Table of shear modulus and formation energy for crystals of space group P31m

Below are shear modulus and formation energy of 10 crystals of space group P31m, all computed with PBE using VASP.

| crystal | shear modulus (GPa) | formation energy (eV/atom) |
|---|---|---|
| B6AsP2N3 | 163 | -0.1051 |
| Al5GaN6 | 118 | -1.2530 |
| ScAl5N6 | 98 | -1.4257 |
| AlGa2In3N6 | 71 | -0.2543 |
| Al2Ga3InP3N3 | 54 | -0.4014 |
| Al6As3PN2 | 49 | -0.5451 |
| Li3AlGa2O6 | 44 | -2.0715 |
| Al3Ga2InSb6 | 27 | -0.1452 |
| In6SbAs2P3 | 25 | -0.1865 |
| Mg3Cd3Te2SeS3 | 15 | -0.8327 |

The highest formation energy belongs to B6AsP2N3 (-0.1051 eV/atom), the lowest to Li3AlGa2O6 (-2.0715 eV/atom). Here the shear modulus and the formation energy are not clearly related. Crystals that contain indium (4 in all) average -0.2469 eV/atom in formation energy, against -1.0389 eV/atom for the remaining ones.